# Mean nearest-neighbour distance and density of crystals of space group I4/mcm

We calculate the mean nearest-neighbour distance and density of 14 crystals of space group I4/mcm with PET-OMat-S+D3(BJ), running UPET 0.3.1, and collect the results in this table. Unlike the other columns, the mean atomic mass follows from the formula rather than from the calculations.

\begin{tabular}{lrrr}
\hline
crystal & mean nearest-neighbour distance (Å) & mean atomic mass (u) & density (g/cm³) \\
\hline
KCuH3 & 1.82 & 21 & 3.171 \\
MgTiO3 & 1.99 & 24 & 3.823 \\
SrCu2B2O6 & 1.59 & 30 & 4.063 \\
KAlTe2 & 2.85 & 80 & 4.303 \\
MgZrO3 & 2.11 & 33 & 4.355 \\
NaAlTe2 & 2.83 & 76 & 4.610 \\
NaScTe2 & 2.97 & 81 & 4.616 \\
KInTe2 & 3.04 & 102 & 5.070 \\
MgSnO3 & 2.08 & 38 & 5.292 \\
NaGaTe2 & 2.84 & 87 & 5.303 \\
NaInTe2 & 2.99 & 98 & 5.473 \\
BaZrO3 & 2.27 & 55 & 6.154 \\
LaAlO3 & 2.03 & 43 & 6.525 \\
AgAuF4 & 2.06 & 63 & 6.985 \\
\hline
\end{tabular}

KInTe2 has the largest mean nearest-neighbour distance in the table, at 3.04 Å, and SrCu2B2O6 has the smallest, at 1.59 Å. Crystals with a larger mean nearest-neighbour distance mostly have a higher mean atomic mass as well. MgZrO3 and LaAlO3 run against this tendency: MgZrO3 has the larger mean nearest-neighbour distance (2.11 Å against 2.03 Å), yet its mean atomic mass is lower (33 u against 43 u). The mean nearest-neighbour distance climbs at each step of the series NaAlTe2 2.83 Å, NaGaTe2 2.84 Å, NaInTe2 2.99 Å, in which one element descends its group.